The table covers 7 crystals of space group P2_1/c that contain selenium. Its columns give the lattice parameter c and density, as calculated with SevenNet-0 in SevenNet. The mean atomic mass comes from the formula alone, not from the calculations.

| crystal | c (Å) | density (g/cm³) | mean atomic mass (u) |
|---|---|---|---|
| Pd7Se2 | 9.872 | 10.250 | 100 |
| CsBSe3 | 6.272 | 4.046 | 76 |
| LuScAl2Se6 | 6.996 | 5.242 | 75 |
| HfSe2 | 6.548 | 7.976 | 112 |
| TiSe2O6 | 7.097 | 3.664 | 34 |
| CsGaSe3 | 6.924 | 4.122 | 88 |
| TaInSe2S2 | 6.462 | 6.411 | 86 |

The smallest lattice parameter c is found for CsBSe3, with 6.272 Å. The largest is found for Pd7Se2, with 9.872 Å. No clear link between the lattice parameter c and the density appears in these data.